### Point defects in crystals that contain oxygen: calculated gap between filled and empty levels and distance to the site's neighbours

For 17 point defects in crystals that contain oxygen, the gap between filled and empty levels and distance to the site's neighbours were calculated with SOGGA using VASP, and the results are given below.

```
crystal    crystal structure                      defect  gap between filled and empty levels (eV)  mean distance to neighbours (Å)
Ba2SnO4               I4/mmm  Bi-doped, cell of 35 atoms                                       0.0                           2.1896
CuScO2              P6_3/mmc  Hf-doped, cell of 32 atoms                                       0.0                           2.0848
MgO2                    Pa-3   B-doped, cell of 48 atoms                                       0.0                           1.2736
Zn4GeSnO8              F-43m  Al-doped, cell of 28 atoms                                       0.0                           1.9439
MgMoO4                  P2/c   V-doped, cell of 24 atoms                                       0.0                           1.7853
AlCuO2              P6_3/mmc                    12.5% Pb                                       0.0                           2.1972
Cu2GeO4             I4_1/amd  Si-doped, cell of 28 atoms                                       0.0                           1.6565
NiO                     R-3m  Pb-doped, cell of 28 atoms                                       0.1                           2.3829
Bi2SeO2               I4/mmm  Au-doped, cell of 25 atoms                                       0.5                           2.5449
HfSiO4              I4_1/amd  Pd-doped, cell of 48 atoms                                       0.8                           2.2220
HfO2                P4_2/nmc                     12.5% W                                       0.9                           2.0124
HfNb3O6                  R-3  Zr-doped, cell of 40 atoms                                       1.0                           2.0971
GeO2                P4_2/mnm  Pt-doped, cell of 24 atoms                                       1.3                           1.9729
TiO2                P4_2/mnm  Sn-doped, cell of 24 atoms                                       1.9                           2.0486
SrTiO3                I4/mcm  Ge-doped, cell of 40 atoms                                       2.0                           1.9081
CaV2O6                  C2/m   S-doped, cell of 54 atoms                                       2.1                           2.0588
ZrO2                  P2_1/c  Pt-doped, cell of 24 atoms                                       2.2                           2.1532
```

The data give no sign of a clear connection between distance to the site's neighbours and gap between filled and empty levels.